I ran Tersoff calculations in LAMMPS 22 Jul 2025 for 9 point defects in crystals that contain germanium, and the table below gives the maximum shift of a host atom and outward shift of the neighbours that came out of them.

```
crystal	crystal structure	defect	max. shift of a host atom (Å)	mean outward shift of neighbours (Å)
Si3Ge5	P3m1	Ge-on-Si antisite (site 1 of 3), cell of 32 atoms	0.03	0.030
SiGe2	Imm2	Si-on-Ge antisite (next to 4 Ge), cell of 30 atoms	0.03	-0.033
SiGe4	Imma	Si-on-Ge antisite (site 4 of 4), cell of 30 atoms	0.04	-0.035
Si3Ge2	Imm2	Ge-on-Si antisite (site 4 of 6), cell of 30 atoms	0.04	0.036
Ge	P6_3/mmc	Ge vacancy, +1.2% biaxial strain in the (0001) plane, cell of 35 atoms	0.15	0.146
SiGe7	P3m1	Ge vacancy (site 3 of 7), cell of 71 atoms	0.19	0.121
SiGe	I-4m2	Ge vacancy (next to 4 Si), cell of 29 atoms	0.20	0.179
Si5Ge	I-4m2	Si vacancy (site 1 of 3), cell of 29 atoms	0.25	0.246
Si3Ge	P3m1	Si vacancy (site 7 of 9), cell of 35 atoms	0.27	0.242
```

The outward shift of the neighbours follows the maximum shift of a host atom fairly well, in the sense that crystals whose maximum shift of a host atom is larger mostly have a larger outward shift of the neighbours too. The Si-on-Ge antisite in SiGe4 and the Ge-on-Si antisite in Si3Ge5 go against the trend. With a maximum shift of a host atom of 0.04 Å, the Si-on-Ge antisite in SiGe4 lies above the Ge-on-Si antisite in Si3Ge5 at 0.03 Å, while its outward shift of the neighbours is smaller, at -0.035 Å against 0.030 Å.